The following table holds results for 6 single layers, namely their electron affinity, effective hole mass and ionisation energy. These were computed with r2SCAN in VASP. The crystal structures used here were relaxed beforehand with LDA.

```
crystal,electron affinity (eV),hole mass (mₑ),ionisation energy (eV)
Ge2SeS,3.1,0.1,4.30
MnSnP2Se4S2,3.9,0.5,5.17
MnSnP2Se6,4.0,0.5,5.11
MnSnP2S6,4.0,0.7,5.49
Sb2S3,4.0,1.7,5.43
Cd2SeS,4.3,0.3,5.13
```

Across most of the table, the crystals with a higher ionisation energy are also the ones with a larger effective hole mass. This does not hold for MnSnP2S6 and Sb2S3. Although MnSnP2S6 has the higher ionisation energy of the two (5.49 eV against 5.43 eV), its effective hole mass is smaller, at 0.7 mₑ against 1.7 mₑ. Looking at the effective hole mass column, Sb2S3 comes out on top with 1.7 mₑ and Ge2SeS at the bottom with 0.1 mₑ.